## Formation energy and mean nearest-neighbour distance for a set of crystals that contain rhodium

We calculated the formation energy and mean nearest-neighbour distance for 13 crystals that contain rhodium and collected the results in the table below. The method was PBE, and the program was the unnamed code. We did not calculate the mean atomic mass. It came straight from the formula of each crystal.

```
crystal	formation energy (eV/atom)	mean nearest-neighbour distance (Å)	mean atomic mass (u)
FeCuRh2F12 (P-1)	-1.685	1.96	35
Na2LiRh3O6 (C2/m)	-1.140	2.14	38
Al6CoRh5 (Cmmm)	-0.988	2.56	61
Al3RhRu2 (Pmmm)	-0.812	2.59	64
NbCo3Rh3W (P-4m2)	-0.245	2.61	95
Li2Ga4PtRh (R-3m)	-0.582	2.63	74
TiAlRh (P3m1)	-0.462	2.63	59
Rh5Ir (C2/m)	-0.010	2.70	118
RhIr5 (Pmm2)	0.064	2.72	177
Mn2In3Rh2Sb (Pm)	-0.060	2.73	98
Pt3Rh5 (I4/mmm)	-0.014	2.75	137
PtRh (P4/mmm)	-0.015	2.76	149
PtRhPb4 (I422)	-0.099	2.98	188
```

Of all the crystals, RhIr5 had the highest formation energy (0.064 eV/atom), while FeCuRh2F12 had the lowest (-1.685 eV/atom). Next we compared the formation energy with the mean atomic mass. Crystals with a higher formation energy mostly had a higher mean atomic mass as well, though not in every case.

The trend did not hold for every pair. Rh5Ir had the higher formation energy (-0.010 eV/atom against -0.099 eV/atom), yet its mean atomic mass (118 u) was lower than that of PtRhPb4 (188 u). We found a further exception when we compared TiAlRh with Al3RhRu2. The formation energy of TiAlRh was higher, at -0.462 eV/atom against -0.812 eV/atom, while its mean atomic mass was lower, at 59 u against 64 u.